The table lists the substitution energy and density of states near the Fermi level of 9 phosphorus-doped crystals, calculated with PBE+D3(BJ) in VASP.

```
crystal	crystal structure	defect	substitution energy (eV)	DOS within 0.4 eV of the Fermi level (states/eV per atom)
NbWMo2S8	Cm	P-doped, cell of 24 atoms	1.936	0.296
NbWSe2S2	Cm	P-doped, cell of 36 atoms	1.901	0.456
TiMoSe3S	P3m1	P-doped, cell of 24 atoms	1.663	0.298
NbSnSe2S2	P2/m	P-doped, cell of 24 atoms	1.611	0.352
Ti4Se7S	Pm	P-doped, cell of 48 atoms	1.073	0.421
TiSnTe2S2	P3m1	P-doped, cell of 24 atoms	1.026	0.457
Ti3Te2Se4	P-3m1	P-doped, cell of 36 atoms	0.534	0.402
HfTe2	CdI2 type	P-doped, cell of 27 atoms	0.514	0.264
HfPt2Te5Se	P3m1	P-doped, cell of 36 atoms	0.500	0.311
```

The substitution energy is highest for P-doped NbWMo2S8 and lowest for P-doped HfPt2Te5Se. The density of states near the Fermi level does not follow the substitution energy in any clear way here. A mean substitution energy of 1.535 eV is found for the 6 crystals that contain sulfur, while the other crystals average 0.516 eV. P-doped NbWMo2S8 and P-doped NbWSe2S2 match closely in substitution energy (1.936 eV, 1.901 eV) but not in density of states near the Fermi level (0.296 states/eV per atom, 0.456 states/eV per atom). The defects considered are neutral. Defect energies are given for atoms exchanged with the pure elements.